Fermi velocity and density of states near the Fermi level across crystals of three elements

This table holds calculated values of the Fermi velocity and density of states near the Fermi level for 10 crystals of three elements. The calculations were done in Elk 10.4.9 at the RPBE level. We take the crystal structures as relaxed earlier with PBE. Unlike the other columns, the mean atomic mass needs no calculation of the crystal. The formula fixes it.

| crystal | mean Fermi velocity (×10⁵ m/s) | DOS within 0.2 eV of the Fermi level (states/eV per atom) | mean atomic mass (u) |
|---|---|---|---|
| TiVGe2 (Pmm2) | 3.951 | 0.664 | 61.0 |
| TiNbGe2 (Pmm2) | 5.181 | 0.519 | 71.5 |
| KInPt (half-Heusler) | 4.492 | 0.465 | 116.3 |
| NbMoN2 (P-3m1) | 5.836 | 0.405 | 54.2 |
| GaSbN2 (P-4m2) | 3.954 | 0.351 | 54.9 |
| Mg2AgAu (Heusler) | 12.447 | 0.279 | 88.4 |
| Zn2AgAu (Heusler) | 14.116 | 0.244 | 108.9 |
| CdCuO2 (P4/mmm) | 6.137 | 0.195 | 52.0 |
| Ru2SiGe (Heusler) | 8.419 | 0.186 | 75.7 |
| CaCuO2 (P4/mmm) | 6.572 | 0.181 | 33.9 |

There is a general tendency for the density of states near the Fermi level to be lower in crystals whose Fermi velocity is higher. Not every pair follows this. Although Zn2AgAu has a higher Fermi velocity than CaCuO2 (14.116 ×10⁵ m/s against 6.572 ×10⁵ m/s), its density of states near the Fermi level is higher (0.244 states/eV per atom against 0.181 states/eV per atom). TiNbGe2 and GaSbN2 form a further exception. The Fermi velocity of TiNbGe2 is higher (5.181 ×10⁵ m/s against 3.954 ×10⁵ m/s for GaSbN2), while the density of states near the Fermi level of TiNbGe2 is higher, with 0.519 states/eV per atom against 0.351 states/eV per atom. Among these crystals, TiVGe2 has the highest density of states near the Fermi level, at 0.664 states/eV per atom, and CaCuO2 the lowest density of states near the Fermi level, at 0.181 states/eV per atom. The 3 crystals that contain germanium have a mean density of states near the Fermi level of 0.456 states/eV per atom, while the others have a mean of 0.303 states/eV per atom.